For 8 crystals of space group P6_3/mmc I computed band gap and mean nearest-neighbour distance at the PW91 level in GPAW 26.7.0. The table gives the values.

```
crystal  band gap (eV)  mean nearest-neighbour distance (Å)
Ga2Mo            0.000                                2.550
MoN2             1.067                                1.619
Pd2Ge            0.000                                2.613
C                4.583                                1.543
Si               0.473                                2.364
NbW2C3           0.000                                2.102
NaNbS2           0.614                                2.588
Al               0.000                                2.857
```

The band gap and the mean nearest-neighbour distance tend to move in opposite directions: a larger band gap usually comes with a smaller mean nearest-neighbour distance. This does not hold for NaNbS2 and NbW2C3. Although NaNbS2 has the larger band gap (0.614 eV against 0.000 eV), its mean nearest-neighbour distance of 2.588 Å is larger than that of NbW2C3, 2.102 Å. Measured band gaps are usually larger than those calculated with PW91.